Density, mean nearest-neighbour distance and band gap of crystals of three elements

Below you will find 9 crystals of three elements, together with their density, mean nearest-neighbour distance and band gap. These numbers were calculated using Quantum ESPRESSO and rVV10.

```
crystal,structure,density (g/cm³),mean nearest-neighbour distance (Å),band gap (eV)
AlBN2,Amm2,2.434,1.561,2.9
ScCuS2,I-42d,3.344,2.380,1.1
NaNbS2,P6_3/mmc,4.100,2.602,0.6
In2PN,P-6m2,4.508,2.321,0.0
Al4Ni3Cu,R-3m,5.778,2.506,0.0
Al3RhRu2,P-3m1,7.747,2.612,0.0
WMoSe4,P-6m2,7.757,2.570,0.8
SiPbBi2,R3m,7.807,2.886,0.0
Ta2WN3,P-6,14.016,2.092,0.0
```

The highest density in this table is that of Ta2WN3, 14.016 g/cm³, while the lowest is that of AlBN2, 2.434 g/cm³. In most cases, a crystal whose band gap is larger has a lower density. Not every pair follows this. The density of WMoSe4 (7.757 g/cm³) is higher than that of In2PN (4.508 g/cm³), even though WMoSe4 has a larger band gap, 0.8 eV against 0.0 eV.